Minimum direct gap and mean nearest-neighbour distance across a set of crystals that contain iron

The table below lists the minimum direct gap and mean nearest-neighbour distance of 8 crystals that contain iron, all calculated with PBEsol in CP2K 2026.2.

```
crystal       structure  minimum direct gap (eV)  mean nearest-neighbour distance (Å)
NbFeP      half-Heusler                    1.206                               2.3919
VFeBi      half-Heusler                    0.868                               2.5618
Zr2Fe2AsI           R3m                    0.642                               2.5088
TaAlFe2         Heusler                    0.317                               2.5306
NbAlFe2         Heusler                    0.231                               2.5346
FeS2               Pnnm                    1.229                               2.2037
VFeP       half-Heusler                    0.971                               2.2938
BiFeO3              R3c                    1.022                               2.0257
```

Crystals with a larger mean nearest-neighbour distance mostly have a smaller minimum direct gap, although this is a tendency rather than a strict rule. The tendency does not hold for VFeBi and TaAlFe2. The mean nearest-neighbour distance of VFeBi is larger, 2.5618 Å against 2.5306 Å, but its minimum direct gap, 0.868 eV, is larger than that of TaAlFe2, 0.317 eV. The minimum direct gap ranges from 0.231 eV for NbAlFe2 to 1.229 eV for FeS2.